# Table of maximum atomic spin moment and volume per atom for crystals of space group Pmm2 that contain oxygen

Calculated values of the maximum atomic spin moment and volume per atom follow for 10 crystals of space group Pmm2 that contain oxygen. The method is PBE+U, and the program is VASP 6.6.1. The mean atomic mass is not a calculated result. It follows from the formula.

| crystal | max. spin moment of an atom (μB) | volume per atom (Å³) | mean atomic mass (u) |
|---|---|---|---|
| Cr3Fe9O16 | 4.28 | 11.40 | 32.66 |
| Ca5TiMn4O15 | 3.03 | 11.30 | 28.32 |
| HfMn2CrO6 | 4.61 | 13.05 | 43.64 |
| ZrMn4Pb5O15 | 3.33 | 13.21 | 63.48 |
| Sr2YNi3O7 | 1.66 | 12.93 | 42.48 |
| Sr3Cr2InO8 | 2.54 | 13.34 | 43.55 |
| Ca3Mn2InO8 | 3.50 | 12.45 | 33.78 |
| Zn3Cr8FeO16 | 3.72 | 10.93 | 33.00 |
| V4Co7CuO16 | 2.86 | 10.95 | 33.42 |
| MgFe11O16 | 4.30 | 11.30 | 31.95 |

The maximum atomic spin moment ranges from 1.66 μB for Sr2YNi3O7 to 4.61 μB for HfMn2CrO6. The volume per atom does not follow the maximum atomic spin moment in any evident way in this table. Of the crystals in the table, 3 contain iron. Their mean maximum atomic spin moment is 4.10 μB, against 3.08 μB for the remaining ones.